This table lists the volume per atom, shear modulus and bulk modulus of 8 crystals that contain germanium, as calculated with MACE-MPA-0 in MACE.

| crystal | volume per atom (Å³) | shear modulus (GPa) | bulk modulus (GPa) |
|---|---|---|---|
| LaMn2Ge2C (P4/mmm) | 15.21 | 56.6 | 101.0 |
| Pd6Si2Ge (P-62m) | 14.83 | 42.7 | 166.2 |
| MoSiGe (Cmcm) | 14.47 | 148.2 | 188.6 |
| Hf3Ge3N8 (Pm) | 14.35 | 38.2 | 86.8 |
| HfTiGe2O6 (P4/mmm) | 12.95 | 60.5 | 163.1 |
| Ni4SiGe3 (I4mm) | 12.80 | 42.8 | 141.4 |
| YTaGe2O8 (I-4m2) | 12.30 | 75.6 | 185.8 |
| ZrHfSiGeO8 (I-4m2) | 11.62 | 84.6 | 198.3 |

As a rule, a higher bulk modulus goes with a higher shear modulus in this table, though not in every case. Compared with LaMn2Ge2C, Pd6Si2Ge has the higher bulk modulus (166.2 GPa against 101.0 GPa), yet its shear modulus, at 42.7 GPa against 56.6 GPa, is lower. A similar bulk modulus does not imply a similar shear modulus: MoSiGe and YTaGe2O8 have 188.6 GPa and 185.8 GPa, but 148.2 GPa and 75.6 GPa.